## Computed substitution energy and change in volume per atom of selected point defects in crystals that contain indium

For 10 point defects in crystals that contain indium, substitution energy and change in volume per atom were computed at the PET-OMat-S+D3(BJ) level using UPET and are summarized in the table.

| crystal | crystal structure | defect | substitution energy (eV) | change in volume (%) |
|---|---|---|---|---|
| GaIn2AsP2 | Cm | Cd-doped, cell of 36 atoms | 0.590 | −0.174 |
| Ga3InSe3S | P3m1 | I-doped, cell of 32 atoms | 0.587 | 1.805 |
| InSbTe2Se | R3m | As-doped, cell of 35 atoms | 0.770 | −1.599 |
| Al2InN3 | P3m1 | Ga-doped, cell of 36 atoms | 1.758 | 0.534 |
| TaInO4 | P2/c | Re-doped, cell of 24 atoms | 5.911 | −0.181 |
| Ga2In2TeSe3 | P3m1 | Si-doped, cell of 32 atoms | 1.328 | 0.152 |
| AlGa2InO6 | R3 | Sn-doped, cell of 40 atoms | 0.871 | 0.130 |
| In3SbP2 | P3m1 | Se-doped, cell of 24 atoms | −1.020 | −1.094 |
| In2Si2O7 | C2/m | Zr-doped, cell of 44 atoms | −4.473 | 0.108 |
| In2O3 | R-3c | Ce-doped, cell of 30 atoms | −4.232 | 2.144 |

No correlation between change in volume per atom and substitution energy can be identified from these values. The largest change in volume per atom is found for Ce-doped In2O3, the smallest change in volume per atom for As-doped InSbTe2Se.

Defect energies are computed for neutral defects, using the pure elements as the reference for exchanged atoms.